# Mean nearest-neighbour distance and formation energy of crystals that contain nitrogen

Using GPAW at the r2SCAN level, the mean nearest-neighbour distance and formation energy were computed for 9 crystals that contain nitrogen, and the table below reports them.

```
crystal,mean nearest-neighbour distance (Å),formation energy (eV/atom)
Sr2N (R-3m),2.6060,-0.67
LaYN2 (P4/mmm),2.5576,-1.65
AlInGe4N2 (P-6m2),2.3672,0.34
CaCuN (P6_3/mmc),2.2925,-0.26
TaNbN2 (P-3m1),2.2219,-1.09
Ta5MoN6 (P-6m2),2.2161,-1.15
TaVN2 (P-6m2),2.1296,-1.04
NbWCN (Pm),2.0370,-0.41
Ge5SnN8 (R-3m),1.9427,0.02
```

The highest formation energy in this set belongs to AlInGe4N2 (0.34 eV/atom), and the lowest formation energy belongs to LaYN2 (-1.65 eV/atom). Within this set of crystals, the formation energy does not depend on the mean nearest-neighbour distance in any evident manner. If the crystals that contain tantalum are taken separately, their 3 values of formation energy average -1.09 eV/atom, whereas the others average -0.44 eV/atom.